### Distance to the site's neighbours and change in volume per atom, computed for point defects in crystals that contain zinc

Here are 17 point defects in crystals that contain zinc, and for each one we've got the distance to the site's neighbours and change in volume per atom, computed with PBE using Quantum ESPRESSO.

```
crystal	crystal structure	defect	mean distance to neighbours (Å)	change in volume (%)
ZnTe	I-4m2	25% Li, +1.5% biaxial strain in the (001) plane	2.7032	0.3
HgZnTe2	P-4m2	12.5% In	2.8844	1.9
Zn	hcp	4.17% Cd	2.8678	3.0
Zn3Cd3TeS5	P3m1	Al-doped, cell of 36 atoms	2.3481	1.1
Zn3Cu3P4	P-43m	12.5% S	2.4779	0.9
ZnS	R3m	8.33% Ga	2.4542	1.8
Mg3ZnO4	P4/mmm	N-doped, +1.6% biaxial strain in the (001) plane, cell of 32 atoms	2.1234	-0.3
Sr2Zn5Ag5	P6mm	6.67% Pd	2.7613	-0.7
ZnSiN2	Pna2_1	25% Ga	1.9402	3.6
ZnHgTeS	Pmm2	Ga-doped, cell of 32 atoms	2.5283	1.0
Zn3Sn2PbP6	P-4m2	Se-doped, cell of 24 atoms	2.6497	2.4
LaZn2	cubic Laves	25% Al	2.8322	0.9
MgZn2Cd2O5	R3m	Sn-doped, cell of 30 atoms	2.1576	0.6
MgZnO2	Cm	25% Fe	1.9979	0.5
ZnSnTeC	I2_12_12_1	25% Sb, −1% biaxial strain in the (001) plane	2.2348	1.0
ZnAlGaO4	R3m	25% N	1.8353	3.3
Zn2Cd2HgS5	R3m	20% Bi	2.7785	9.3
```

Between change in volume per atom and distance to the site's neighbours there's no clear relation in this table. The range of distance to the site's neighbours runs from 1.8353 Å for ZnAlGaO4 with 25% N up to 2.8844 Å for HgZnTe2 with 12.5% In.